### Calculated maximum zone-centre phonon frequency without LO shift and mean nearest-neighbour distance of crystals of space group C2/m

For 18 crystals of space group C2/m, we collect here the maximum zone-centre phonon frequency without LO shift and mean nearest-neighbour distance as calculated with PET-OMat-S using UPET.

```
crystal	max. phonon at Γ, no LO shift (cm⁻¹)	mean nearest-neighbour distance (Å)
TiAl6Mo	365	2.69
Al5Ni	385	2.66
Ni3Au2Sn2	227	2.58
Cu5Au2	218	2.58
Mn2PtIr	271	2.58
Co2NiPt	261	2.52
Mn2CoIr	266	2.48
MnFe3	249	2.48
Ga4Ni3	272	2.43
Y3Sc4N7	600	2.30
Zr2HfVN4	596	2.21
Ta3VC4	718	2.18
ZrTi2CrC4	707	2.14
Ti5VC6	716	2.14
ScAl2Ga2N5	676	2.06
Ta2NbWO8	678	2.04
TiNbMo2O8	744	2.01
Li3TiAl2O6	639	1.98
```

Of all entries, TiNbMo2O8 shows the highest maximum zone-centre phonon frequency without LO shift, 744 cm⁻¹, and Cu5Au2 the lowest, 218 cm⁻¹. Broadly, crystals with a higher maximum zone-centre phonon frequency without LO shift tend to have a smaller mean nearest-neighbour distance. Al5Ni does not fit this tendency: its maximum zone-centre phonon frequency without LO shift is higher than that of MnFe3 (385 cm⁻¹ against 249 cm⁻¹), yet its mean nearest-neighbour distance is larger (2.66 Å against 2.48 Å). Splitting the table helps here: the 3 crystals that contain carbon average 714 cm⁻¹ in maximum zone-centre phonon frequency without LO shift, the remaining ones 430 cm⁻¹.